We computed the maximum zone-centre phonon frequency without LO shift, minimum optical phonon frequency and density of 15 crystals of two elements with CHGNet 0.3.0 in the chgnet package. The values are listed below. The mean atomic mass is given for reference. It depends only on the formula and was not computed.

\begin{tabular}{lrrrrr}
\hline
crystal & structure & max. phonon at Γ, no LO shift (cm⁻¹) & min. optical phonon at Γ (cm⁻¹) & mean atomic mass (u) & density (g/cm³) \\
\hline
NiSi2 & fluorite & 56.12 & -172.12 & 38 & 4.9 \\
NiS & NiAs type & 127.38 & -150.89 & 45 & 5.7 \\
TiPt3 & Cu3Au type & 140.96 & 56.00 & 158 & 17.0 \\
MnSn2 & I4/mcm & 161.22 & 54.50 & 97 & 8.2 \\
NiPt3 & Cu3Au type & 161.70 & 74.73 & 161 & 18.2 \\
Nb3Ir & Pm-3n & 197.32 & 62.75 & 118 & 11.2 \\
TiAg & P4/nmm & 228.14 & 61.01 & 78 & 7.4 \\
SiSn & wurtzite & 299.46 & -30.02 & 73 & 4.4 \\
Si7Sn & I-42m & 382.79 & 58.20 & 39 & 2.9 \\
Si3Sn & P2\_1/m & 387.71 & 46.39 & 51 & 3.6 \\
Si5Ge & P-3m1 & 400.56 & 41.47 & 36 & 2.8 \\
NbN & NiAs type & 410.35 & 114.12 & 53 & 8.2 \\
Si3C & R3m & 679.41 & 117.96 & 24 & 2.8 \\
TaH2 & fluorite & 998.68 & 943.30 & 61 & 12.9 \\
LaB6 & Pm-3m & 1150.90 & 82.87 & 29 & 4.7 \\
\hline
\end{tabular}

Looking down the table, one sees that the minimum optical phonon frequency mostly follows the maximum zone-centre phonon frequency without LO shift: crystals with a higher maximum zone-centre phonon frequency without LO shift usually have a higher minimum optical phonon frequency. Si5Ge is an exception to this trend: its maximum zone-centre phonon frequency without LO shift is higher than that of NiPt3 (400.56 cm⁻¹ against 161.70 cm⁻¹), yet its minimum optical phonon frequency is lower (41.47 cm⁻¹ against 74.73 cm⁻¹). SiSn and TiPt3 are likewise an exception, since SiSn has the higher maximum zone-centre phonon frequency without LO shift, 299.46 cm⁻¹ compared with 140.96 cm⁻¹, but a minimum optical phonon frequency that is lower: -30.02 cm⁻¹ compared with 56.00 cm⁻¹. The mean maximum zone-centre phonon frequency without LO shift is 115.07 cm⁻¹ for the 3 crystals that contain nickel and 453.12 cm⁻¹ for all other entries. The maximum zone-centre phonon frequency without LO shift is highest for LaB6 (1150.90 cm⁻¹) and lowest for NiSi2 (56.12 cm⁻¹).

As is common practice, imaginary frequencies are listed here as negative numbers. Wherever such a value appears, the structure should be regarded as unstable in this form.